Below you will find 11 crystals that contain iridium. Their mean nearest-neighbour distance, Fermi velocity, density of states near the Fermi level and density were calculated with PBE, and CP2K was the program used.

```
crystal,mean nearest-neighbour distance (Å),mean Fermi velocity (×10⁵ m/s),DOS within 0.2 eV of the Fermi level (states/eV per atom),density (g/cm³)
NiCu2Ir (Cm),2.519,2.30,1.127,12.5
Au2PtIr (P-6m2),2.801,2.98,1.306,19.7
TiAgIr2 (P4/mmm),2.757,3.01,0.805,14.8
InIr (CsCl type),2.826,3.15,0.617,14.7
AgIr (Cmmm),2.733,3.64,1.080,15.6
IrMoSi (half-Heusler),2.533,3.83,0.727,10.5
PtIr (R-3m),2.764,4.70,1.404,21.4
ZrIr3 (Cu3Au type),2.808,5.05,0.701,17.7
GaIr2Sb (P-6m2),2.644,6.87,0.421,12.8
IrSn (NiAs type),2.744,6.89,0.454,12.7
Ir2Sb (antifluorite),2.645,9.16,0.361,14.7
```

Next, compare density of states near the Fermi level and Fermi velocity. In this table, a higher density of states near the Fermi level usually goes along with a lower Fermi velocity. Exceptions do occur, such as PtIr compared with TiAgIr2. With 1.404 states/eV per atom against 0.805 states/eV per atom, PtIr has the higher density of states near the Fermi level, but its Fermi velocity (4.70 ×10⁵ m/s) is higher than that of TiAgIr2 (3.01 ×10⁵ m/s). The highest density of states near the Fermi level belongs to PtIr, at 1.404 states/eV per atom. At the other end sits Ir2Sb, whose density of states near the Fermi level of 0.361 states/eV per atom is the lowest in the table. With PBE, volumes are usually a little larger than measured ones, so the densities are a little too low.